## Results for crystals of four elements: band gap and effective hole mass

We calculated the band gap and effective hole mass of 9 crystals of four elements with PBEsol, using FLEUR MaX-R8.1, and collected the results in this table. The structures used here come from an earlier relaxation with LDA. The mean atomic mass column comes straight from the chemical formula, not from the calculations.

\begin{tabular}{lrrr}
\hline
crystal & band gap (eV) & mean atomic mass (u) & hole mass (mₑ) \\
\hline
Y6AlInN8 (C2/m) & 0.6 & 49.2 & 0.7 \\
Mg2TiGeO6 (R3) & 3.4 & 26.5 & 1.6 \\
YScAl2N4 (Pmmm) & 0.6 & 30.5 & 0.3 \\
Y6GaInN8 (C2/m) & 0.7 & 51.9 & 0.6 \\
LaYAl2O6 (R32) & 4.5 & 37.8 & 1.0 \\
KTlTeCl6 (R-3m) & 2.2 & 64.9 & 1.9 \\
Ca4SiI2Br2 (P-42m) & 0.3 & 66.9 & 0.5 \\
Mg4ZnCdO6 (P2/m) & 2.6 & 30.9 & 1.1 \\
GaBSbP (P3m1) & 0.6 & 58.3 & 0.2 \\
\hline
\end{tabular}

Among these, KTlTeCl6 has the largest effective hole mass (1.9 mₑ) and GaBSbP has the smallest effective hole mass (0.2 mₑ). The effective hole mass and the band gap mostly move together, so a larger effective hole mass usually means a larger band gap.

Not every pair fits. The effective hole mass of KTlTeCl6 is larger than that of LaYAl2O6 (1.9 mₑ against 1.0 mₑ), and still the band gap of KTlTeCl6 is smaller (2.2 eV against 4.5 eV). Ca4SiI2Br2 breaks the pattern too when set against GaBSbP. Its effective hole mass is larger (0.5 mₑ compared with 0.2 mₑ), but the band gap of Ca4SiI2Br2 (0.3 eV) is smaller than that of GaBSbP (0.6 eV).

As usual with PBEsol, the calculated band gaps are likely smaller than measured ones.